Effective hole mass, band gap and volume per atom of crystals of space group R32: calculated values

The effective hole mass, band gap and volume per atom of 10 crystals of space group R32 were obtained from PBEsol calculations performed with VASP and are collected in the table. Band gaps obtained with PBEsol usually fall below the measured values.

```
crystal	hole mass (mₑ)	band gap (eV)	volume per atom (Å³)
ScAl2BiO6	1.2	2.442	10.13
YSc3B4O12	2.4	4.570	10.73
NaLiNb2O6	2.3	2.314	11.23
LaSc2BiO6	3.0	1.849	13.03
Y2ZrPbO6	2.9	1.932	14.70
BaY2HfO6	1.6	2.535	14.97
Y2SnPbO6	2.6	1.094	14.98
Mg6P3BrCl2	0.6	1.007	23.01
Mg6As2PBr3	0.5	0.602	25.17
Al7Te10	2.6	1.412	31.52
```

Of all entries, YSc3B4O12 has the largest band gap and Mg6As2PBr3 the smallest, with 4.570 eV and 0.602 eV respectively. A larger volume per atom is, in most cases, accompanied by a smaller band gap.

A departure from this tendency is seen for BaY2HfO6 and NaLiNb2O6. Although the volume per atom of BaY2HfO6 (14.97 Å³) is larger than that of NaLiNb2O6 (11.23 Å³), its band gap is larger, at 2.535 eV against 2.314 eV. An exception is likewise recorded for Al7Te10 relative to Mg6P3BrCl2. The larger volume per atom belongs to Al7Te10, at 31.52 Å³ against 23.01 Å³, yet a band gap of 1.412 eV is obtained for Al7Te10, which is larger than the 1.007 eV of Mg6P3BrCl2. A mean band gap of 2.954 eV is obtained for the 3 crystals that contain scandium, compared with 1.557 eV for the rest.